# Calculated work function, layer spacing and density of states near the Fermi level of sheets that contain tellurium

We begin with a table of 10 sheets that contain tellurium and their work function, layer spacing and density of states near the Fermi level. The values come from calculations with LDA, carried out in CP2K.

| crystal | form | work function (eV) | layer spacing (Å) | DOS within 0.2 eV of the Fermi level (states/eV per atom) |
|---|---|---|---|---|
| CrTe2 | 2 layers | 5.26 | 6.013 | 0.614 |
| MnFeTe2 | 2 layers | 4.45 | 6.476 | 0.522 |
| TiTe2 | 4 layers | 5.11 | 6.446 | 0.470 |
| SiTe2 | 2 layers | 5.04 | 6.641 | 0.447 |
| TiTeSe | turned 180°, Se over Te | 5.07 | 6.904 | 0.401 |
| ZrTe2 | 4 layers | 5.13 | 6.588 | 0.310 |
| LaYTe6 | 2 layers | 5.23 | 12.860 | 0.266 |
| In3Te4 | 2 layers | 5.14 | 13.288 | 0.212 |
| Sc2Te2Se | 2 layers | 5.39 | 9.663 | 0.126 |
| Tl2GePbTe2 | 2 layers | 5.05 | 12.147 | 0.085 |

The layer spacing of In3Te4, 13.288 Å, is the largest in the table, while that of CrTe2, 6.013 Å, is the smallest. If we compare the layer spacing with the density of states near the Fermi level, we see a general tendency for a larger layer spacing to come with a lower density of states near the Fermi level. LaYTe6 and Sc2Te2Se are one example that goes against this tendency. LaYTe6 has the larger layer spacing (12.860 Å against 9.663 Å), but its density of states near the Fermi level is higher: 0.266 states/eV per atom against 0.126 states/eV per atom. The layer spacing is almost the same for MnFeTe2 and ZrTe2, at 6.476 Å and 6.588 Å. Their densities of states near the Fermi level, 0.522 states/eV per atom and 0.310 states/eV per atom, differ clearly.